For 11 crystals of space group P2_1, the minimum direct gap and volume per atom were obtained from r2SCAN calculations carried out with VASP 6.6.1, and the results are collected in the following table.

```json
[
  {"crystal": "SiO2", "minimum direct gap (eV)": 6.32, "volume per atom (Å³)": 15.0},
  {"crystal": "Na2PHO4", "minimum direct gap (eV)": 5.79, "volume per atom (Å³)": 11.2},
  {"crystal": "YTaO4", "minimum direct gap (eV)": 3.77, "volume per atom (Å³)": 11.9},
  {"crystal": "ZnI2O6", "minimum direct gap (eV)": 3.71, "volume per atom (Å³)": 14.7},
  {"crystal": "KAgGeS3", "minimum direct gap (eV)": 2.41, "volume per atom (Å³)": 25.3},
  {"crystal": "WTeO6", "minimum direct gap (eV)": 2.18, "volume per atom (Å³)": 13.0},
  {"crystal": "LiAgGeS3", "minimum direct gap (eV)": 2.17, "volume per atom (Å³)": 21.2},
  {"crystal": "AlGaInN3", "minimum direct gap (eV)": 2.13, "volume per atom (Å³)": 12.3},
  {"crystal": "NaAgGeS3", "minimum direct gap (eV)": 1.92, "volume per atom (Å³)": 23.6},
  {"crystal": "Ge2PN3", "minimum direct gap (eV)": 1.76, "volume per atom (Å³)": 12.2},
  {"crystal": "Pt2PN3", "minimum direct gap (eV)": 0.58, "volume per atom (Å³)": 11.0}
]
```

- Within this set, the minimum direct gap does not follow the volume per atom in any recognizable way.
- At the upper end of the range of volumes per atom stands KAgGeS3 with 25.3 Å³, and at the lower end Pt2PN3 with 11.0 Å³.
- Descending one group of the periodic table, as in LiAgGeS3 21.2 Å³, NaAgGeS3 23.6 Å³, KAgGeS3 25.3 Å³, the volume per atom rises steadily.
- Na2PHO4 and Pt2PN3 have nearly the same volume per atom, 11.2 Å³ and 11.0 Å³, yet their minimum direct gaps differ clearly, at 5.79 eV and 0.58 eV.